Crystals of three elements: densities of states at the Fermi level

Calculations with PBE, run in GPAW, supplied the densities of states at the Fermi level of the 11 crystals of three elements collected in the table below. The geometry of each crystal came from an earlier relaxation with PBEsol, a method other than the one used for the values here. The mean atomic mass shown alongside follows from the formula alone and is not a calculated result.

| crystal | structure | DOS at the Fermi level (states/eV per atom) | mean atomic mass (u) |
|---|---|---|---|
| BaNi2As2 | I4/mmm | 0.7 | 80.91 |
| MgNiTe2 | P-4m2 | 0.8 | 84.55 |
| Cd3SeS2 | P-3m1 | 0.1 | 80.05 |
| In2AgN | P4/mmm | 0.4 | 87.88 |
| MgCoTe2 | P-4m2 | 1.0 | 84.61 |
| LaTiO3 | P3m1 | 0.5 | 46.95 |
| HfFeSe | half-Heusler | 0.1 | 104.44 |
| MgFeTe2 | P-4m2 | 1.0 | 83.84 |
| Ge2SnPb | P-4m2 | 0.1 | 117.79 |
| Zn5Ni4Pt | C2/m | 0.3 | 75.68 |
| Na2AgN | P4/mmm | 0.3 | 41.96 |

A mean density of states at the Fermi level of 0.9 states/eV per atom for the 3 crystals that contain magnesium stands against 0.3 states/eV per atom for all the others. In this set of crystals, the mean atomic mass does not appear to depend in any clear way on the density of states at the Fermi level.